We ran PBE calculations in VASP for 12 crystals that contain gallium. The table shows the resulting volume per atom and density. The mean atomic mass follows directly from each formula.

```
crystal           volume per atom (Å³)  mean atomic mass (u)  density (g/cm³)
GaB8 (Cmmm)                      10.79                  17.4             2.67
Ga2GeO2 (P6/mmm)                 22.10                  48.8             3.67
GaSeS2 (P-4m2)                   22.65                  53.2             3.90
GaIn2P3 (P3m1)                   24.58                  65.4             4.42
Ga5As3P2 (I-4m2)                 22.52                  63.5             4.68
GaSb2 (Pn-3m)                    35.21                 104.4             4.92
Ga2SnTe2 (P-3m1)                 33.01                 102.7             5.17
GaInAs2 (Ima2)                   26.67                  83.6             5.21
Ga2PN (I4/mmm)                   13.81                  46.1             5.54
Ga3BAs2 (Immm)                   18.15                  61.6             5.64
Ga4N (P4/mmm)                    16.94                  58.6             5.74
GaSb4 (Im-3m)                    29.73                 111.4             6.22
```

The largest volume per atom in the table belongs to GaSb2, at 35.21 Å³. The smallest belongs to GaB8, at 10.79 Å³. A larger volume per atom mostly goes with a higher mean atomic mass here. Ga2GeO2 breaks the pattern when set beside Ga4N. Its volume per atom is larger (22.10 Å³ against 16.94 Å³). Its mean atomic mass, however, is lower (48.8 u against 58.6 u).

Expect PBE volumes to be slightly larger than measured values. That makes the densities slightly too low.